## Calculated densities of states near the Fermi level of crystals that contain aluminium

The table reports densities of states near the Fermi level for 8 crystals that contain aluminium. These values were not measured but calculated, with LDA in CP2K. The crystal structures had previously been relaxed with PBEsol. The mean atomic mass listed in the table is obtained from the formula alone, not from the calculations.

```
crystal   structure  mean atomic mass (u)  DOS within 0.2 eV of the Fermi level (states/eV per atom)
Al3NiCu        P3m1                    41                                                        0.2
Al2Cu          C2/m                    39                                                        0.3
Al4Ni3Cu     P4/mmm                    43                                                        0.3
Al3Ag          C2/m                    47                                                        0.3
Al2Cu          Cmcm                    39                                                        0.3
YVAl6          I4mm                    38                                                        0.4
Al3CoNi2      P-3m1                    43                                                        0.6
AlCo          P2_13                    43                                                        0.8
```

No clear relation between density of states near the Fermi level and mean atomic mass is apparent in this table. Averaged over the 4 crystals that contain copper, the density of states near the Fermi level is 0.3 states/eV per atom. For the other crystals, the average is 0.5 states/eV per atom. The highest density of states near the Fermi level in the table is found for AlCo (0.8 states/eV per atom), and the lowest density of states near the Fermi level for Al3NiCu (0.2 states/eV per atom).